Sheets that contain zinc: mean nearest-neighbour distance and band gap

The mean nearest-neighbour distance and band gap given here for 7 sheets that contain zinc are computed values. They come from PBE calculations carried out with VASP.

```
crystal,mean nearest-neighbour distance (Å),band gap (eV)
ZnGeCl6,2.3538,2.6
ZnSn3O4,2.1142,2.5
ZnGeBr6,2.5404,1.5
ZnGeI6,2.8012,0.4
ZnNiPCl,2.2781,0.0
Ta2ZnSe5,2.4957,0.0
Zn2NF,1.9889,0.0
```

Knowing the mean nearest-neighbour distance of a crystal in this table does not help predict its band gap.